## Results for point defects in crystals that contain strontium: substitution energy and change in volume per atom

For this report I calculated the substitution energy and change in volume per atom of 9 point defects in crystals that contain strontium with r2SCAN+D3(BJ), using the unnamed code, and the results are collected in the table.

| crystal | crystal structure | defect | substitution energy (eV) | change in volume (%) |
|---|---|---|---|---|
| SrBi2O6 | P-31m | S-doped, cell of 27 atoms | 1.917 | 3.178 |
| SrZrO3 | Pnma | In-doped, cell of 40 atoms | 8.039 | 0.232 |
| SrTiO3 | I4/mcm | F-doped, cell of 40 atoms | −0.530 | 0.646 |
| SrCu4As2 | R-3m | Se-doped, cell of 28 atoms | −0.071 | 0.349 |
| Sr2TiO4 | I4/mmm | Ta-doped, cell of 63 atoms | 0.941 | 0.948 |
| Sr2ZrHfO6 | I4/m | N-doped, cell of 30 atoms | 5.784 | 0.643 |
| SrO2 | Cmcm | K-doped, cell of 36 atoms | 4.081 | 1.376 |
| BaSrTa2O6 | P4/mmm | F-doped, cell of 40 atoms | 1.780 | 0.601 |
| SrSiO3 | cubic perovskite | S-doped, cell of 40 atoms | 5.708 | 8.368 |

As far as this table shows, the change in volume per atom does not follow the substitution energy in any obvious way. At the top of the range for change in volume per atom is S-doped SrSiO3 with 8.368 %, and at the bottom is In-doped SrZrO3 with 0.232 %. I treated the defects as neutral, and the defect energies are given for exchange of atoms with the pure elements.